### Longitudinal speed of sound, density, transverse speed of sound and Poisson's ratio of crystals that contain silicon

Calculated longitudinal speed of sound, density, transverse speed of sound and Poisson's ratio are given for 19 crystals that contain silicon. The calculations were done with PET-OMat-S in UPET.

```json
[
  {"crystal": "W3Si5Ge", "structure": "Fmm2", "longitudinal speed of sound (km/s)": 6.36, "density (g/cm³)": 10.1, "transverse speed of sound (km/s)": 3.870, "Poisson's ratio": 0.2060},
  {"crystal": "CoIrSi2", "structure": "Pmc2_1", "longitudinal speed of sound (km/s)": 5.84, "density (g/cm³)": 9.8, "transverse speed of sound (km/s)": 3.203, "Poisson's ratio": 0.2852},
  {"crystal": "HfTaRu4Si4", "structure": "P4/mmm", "longitudinal speed of sound (km/s)": 5.54, "density (g/cm³)": 9.5, "transverse speed of sound (km/s)": 2.611, "Poisson's ratio": 0.3571},
  {"crystal": "TaW2Si6", "structure": "C2/m", "longitudinal speed of sound (km/s)": 6.54, "density (g/cm³)": 9.4, "transverse speed of sound (km/s)": 4.002, "Poisson's ratio": 0.2006},
  {"crystal": "Ni6SiGe2", "structure": "P-6", "longitudinal speed of sound (km/s)": 5.60, "density (g/cm³)": 8.3, "transverse speed of sound (km/s)": 2.776, "Poisson's ratio": 0.3369},
  {"crystal": "CoRu3Si3Ge", "structure": "Pm", "longitudinal speed of sound (km/s)": 6.35, "density (g/cm³)": 7.9, "transverse speed of sound (km/s)": 3.423, "Poisson's ratio": 0.2952},
  {"crystal": "NiMoSiGe", "structure": "Pmm2", "longitudinal speed of sound (km/s)": 5.49, "density (g/cm³)": 7.8, "transverse speed of sound (km/s)": 2.564, "Poisson's ratio": 0.3603},
  {"crystal": "Ni3RuSi2Ge2", "structure": "Pm", "longitudinal speed of sound (km/s)": 5.90, "density (g/cm³)": 7.5, "transverse speed of sound (km/s)": 3.136, "Poisson's ratio": 0.3034},
  {"crystal": "Gd2SiGe", "structure": "Amm2", "longitudinal speed of sound (km/s)": 3.95, "density (g/cm³)": 7.4, "transverse speed of sound (km/s)": 2.281, "Poisson's ratio": 0.2498},
  {"crystal": "Ni2Pd2Si3Ge", "structure": "Pm", "longitudinal speed of sound (km/s)": 5.42, "density (g/cm³)": 7.2, "transverse speed of sound (km/s)": 2.682, "Poisson's ratio": 0.3379},
  {"crystal": "ZrCo6Si5Ge", "structure": "P6mm", "longitudinal speed of sound (km/s)": 7.19, "density (g/cm³)": 6.9, "transverse speed of sound (km/s)": 4.192, "Poisson's ratio": 0.2428},
  {"crystal": "VPdSi2", "structure": "Pmc2_1", "longitudinal speed of sound (km/s)": 6.16, "density (g/cm³)": 6.1, "transverse speed of sound (km/s)": 3.204, "Poisson's ratio": 0.3141},
  {"crystal": "V2CoNiSi2", "structure": "R3m", "longitudinal speed of sound (km/s)": 7.31, "density (g/cm³)": 5.7, "transverse speed of sound (km/s)": 4.048, "Poisson's ratio": 0.2787},
  {"crystal": "CdCuAgSiSe4", "structure": "I-4", "longitudinal speed of sound (km/s)": 3.91, "density (g/cm³)": 5.3, "transverse speed of sound (km/s)": 1.936, "Poisson's ratio": 0.3371},
  {"crystal": "CoSi2", "structure": "I4/mmm", "longitudinal speed of sound (km/s)": 6.57, "density (g/cm³)": 5.3, "transverse speed of sound (km/s)": 2.932, "Poisson's ratio": 0.3756},
  {"crystal": "SiGe4Sn5", "structure": "Cm", "longitudinal speed of sound (km/s)": 4.02, "density (g/cm³)": 5.2, "transverse speed of sound (km/s)": 2.358, "Poisson's ratio": 0.2383},
  {"crystal": "CoNi2PdSi8", "structure": "Cm", "longitudinal speed of sound (km/s)": 6.17, "density (g/cm³)": 5.1, "transverse speed of sound (km/s)": 2.669, "Poisson's ratio": 0.3849},
  {"crystal": "Zn3SiGe2C3S3", "structure": "P31c", "longitudinal speed of sound (km/s)": 6.69, "density (g/cm³)": 4.6, "transverse speed of sound (km/s)": 3.946, "Poisson's ratio": 0.2329},
  {"crystal": "MgCu2SiSe4", "structure": "I-42m", "longitudinal speed of sound (km/s)": 4.52, "density (g/cm³)": 4.6, "transverse speed of sound (km/s)": 2.319, "Poisson's ratio": 0.3217}
]
```

- The transverse speed of sound ranges from 1.936 km/s for CdCuAgSiSe4 to 4.192 km/s for ZrCo6Si5Ge.
- The longitudinal speed of sound and the transverse speed of sound tend to rise together. A higher longitudinal speed of sound is mostly found with a higher transverse speed of sound.
- CoSi2 is an exception. Its longitudinal speed of sound is higher than that of CoRu3Si3Ge (6.57 km/s against 6.35 km/s). Yet its transverse speed of sound, 2.932 km/s, is lower than that of CoRu3Si3Ge, 3.423 km/s.
- For TaW2Si6, the longitudinal speed of sound is 6.54 km/s, and for CoSi2, 6.57 km/s. These are nearly the same. The transverse speed of sound values, 4.002 km/s and 2.932 km/s, are not.

It cannot be concluded from calculations of this kind that every crystal listed can be made. Some of them exist only on paper.